Below are calculated values for 16 crystals that contain barium. The table gives the volume per atom and density, computed with rigid-ion Morse in LAMMPS 22 Jul 2025. The mean atomic mass comes from the formula, not from the calculations. Calculations of this kind do not tell us whether each crystal can be made. Some of them exist only on paper.

| crystal | volume per atom (Å³) | density (g/cm³) | mean atomic mass (u) |
|---|---|---|---|
| Ba3SiO5 (I4/mcm) | 16.986 | 5.65 | 57.79 |
| BaSiO3 (P2_12_12_1) | 16.461 | 4.31 | 42.68 |
| Ba2TiO4 (I4/mmm) | 15.306 | 5.99 | 55.22 |
| BaCaSnO4 (Cmc2_1) | 15.094 | 5.66 | 51.44 |
| BaZrO3 (I4/mcm) | 14.778 | 6.21 | 55.31 |
| BaSr3Zr4O12 (Im-3m) | 14.483 | 5.49 | 47.85 |
| Ba3ZrSn2O9 (P4/mmm) | 14.306 | 6.85 | 58.98 |
| Ba2SiO4 (I4/mmm) | 14.241 | 6.11 | 52.39 |
| BaSrZrSnO6 (P4_2/mmc) | 14.177 | 6.22 | 53.09 |
| BaSr2Sn3O9 (P4/mmm) | 13.655 | 6.59 | 54.18 |
| BaSr3Sn4O12 (Im-3m) | 13.607 | 6.51 | 53.35 |
| Ba2Zr7O16 (R-3) | 13.361 | 5.81 | 46.77 |
| Ba2GeSnO6 (P4/mmm) | 13.046 | 7.15 | 56.20 |
| Ba3CaTi4O12 (Im-3m) | 12.473 | 5.56 | 41.78 |
| BaCaTi2O6 (P4/mmm) | 12.113 | 5.06 | 36.91 |
| BaZrAl2O6 (P4/mmm) | 10.557 | 5.95 | 37.85 |

Crystals with a higher density mostly have a higher mean atomic mass as well. BaSrZrSnO6 and Ba3SiO5 go against this. BaSrZrSnO6 has a higher density (6.22 g/cm³ against 5.65 g/cm³), yet its mean atomic mass is lower (53.09 u against 57.79 u). Ba3SiO5 has heavier atoms than BaSrZrSnO6, yet a lower density. Its atoms take up more room (16.986 Å³ against 14.177 Å³ per atom). That accounts for the lower density. Likewise, BaZrAl2O6 and BaSr3Zr4O12 run against the tendency. For BaZrAl2O6, the density is 5.95 g/cm³ and the mean atomic mass is 37.85 u. For BaSr3Zr4O12, the values are 5.49 g/cm³ and 47.85 u. So BaZrAl2O6 has the higher density but the lower mean atomic mass. BaSr3Zr4O12 is less dense than BaZrAl2O6, although its atoms are heavier. They take up more room. The volume per atom is 14.483 Å³ for BaSr3Zr4O12 and 10.557 Å³ for BaZrAl2O6. The density ranges from 4.31 g/cm³ for BaSiO3 to 7.15 g/cm³ for Ba2GeSnO6.